### Density, minimum optical phonon frequency and estimated Vickers hardness of crystals of three elements

The table below lists the density, minimum optical phonon frequency and estimated Vickers hardness of 9 crystals of three elements, all calculated with r2SCAN in the unnamed code.

\begin{tabular}{lrrrr}
\hline
crystal & structure & density (g/cm³) & min. optical phonon at Γ (cm⁻¹) & estimated Vickers hardness (GPa) \\
\hline
InAlSb2 & P3m1 & 4.96 & 40 & 4.01 \\
In6AsN5 & P31m & 6.69 & 74 & 7.30 \\
Si2Ge3Sn & P3m1 & 4.60 & 54 & 7.75 \\
Ga2AsP & Pmn2\_1 & 4.75 & 79 & 7.85 \\
Si5Ge6Sn & C2 & 4.30 & 82 & 8.75 \\
GaIn5N6 & Pmm2 & 6.79 & 66 & 9.21 \\
AlGa5N6 & R3 & 5.67 & 150 & 17.66 \\
SiGe5N8 & I-4 & 5.45 & 163 & 18.02 \\
Si7GeC8 & P3m1 & 3.60 & 100 & 29.67 \\
\hline
\end{tabular}

Crystals with a higher minimum optical phonon frequency tend to have a higher estimated Vickers hardness as well, though this is not a strict rule. Compare Ga2AsP with GaIn5N6. Although Ga2AsP has a higher minimum optical phonon frequency (79 cm⁻¹ versus 66 cm⁻¹), its estimated Vickers hardness is lower (7.85 GPa versus 9.21 GPa). Among these crystals, InAlSb2 has the lowest estimated Vickers hardness, 4.01 GPa, while Si7GeC8 has the highest estimated Vickers hardness, 29.67 GPa.